# Formation energy and mean nearest-neighbour distance calculated for crystals that contain gold

We report here the formation energy and mean nearest-neighbour distance of 11 crystals that contain gold, as calculated at the optB88-vdW level in SIESTA 5.4.2.

| crystal | structure | formation energy (eV/atom) | mean nearest-neighbour distance (Å) |
|---|---|---|---|
| ScAuO2 | P6_3/mmc | −2.53 | 2.0925 |
| BeAu4O6 | R-3m | −0.47 | 1.9759 |
| InAuO | Pma2 | −0.38 | 2.1372 |
| Zr3Au4Pb2 | P-62m | −0.21 | 2.8786 |
| Zr3Cu3AuPb2 | P-62m | −0.12 | 2.6875 |
| InAu2 | P6_3/mmc | −0.08 | 2.8452 |
| GaAuTeSe | R3m | −0.06 | 2.5756 |
| Tl3Au | Pm-3n | 0.06 | 3.1270 |
| Ni3Au3Sn2 | Pmm2 | 0.10 | 2.6829 |
| AuO2 | Fmmm | 0.27 | 2.0021 |
| CoCuAu | P3m1 | 0.27 | 2.5858 |

Tl3Au shows the largest mean nearest-neighbour distance (3.1270 Å) and BeAu4O6 the smallest (1.9759 Å). We find no evident correlation between the formation energy and the mean nearest-neighbour distance across these crystals.